## Crystals that contain nitrogen and their calculated longitudinal speed of sound, maximum zone-centre phonon frequency without LO shift and bulk modulus

For 6 crystals that contain nitrogen, the longitudinal speed of sound, maximum zone-centre phonon frequency without LO shift and bulk modulus were calculated with AM05 using VASP, and the results are collected in the table below.

| crystal | structure | longitudinal speed of sound (km/s) | max. phonon at Γ, no LO shift (cm⁻¹) | bulk modulus (GPa) |
|---|---|---|---|---|
| InN | rock salt | 6.1 | 275.5 | 177.69 |
| HfPN3 | Amm2 | 6.8 | 1101.5 | 179.27 |
| ZrN | rock salt | 8.1 | 500.5 | 269.65 |
| TiN | rock salt | 10.1 | 535.6 | 303.21 |
| AlN | rock salt | 11.8 | 468.7 | 263.46 |
| B3PN2 | I-4m2 | 13.6 | 1038.2 | 274.76 |

- In most cases, a higher bulk modulus is accompanied by a higher longitudinal speed of sound.
- ZrN departs from this tendency: its bulk modulus is higher than that of AlN (269.65 GPa against 263.46 GPa), yet its longitudinal speed of sound is lower (8.1 km/s against 11.8 km/s).
- Among these crystals, the bulk modulus is highest for TiN (303.21 GPa) and lowest for InN (177.69 GPa).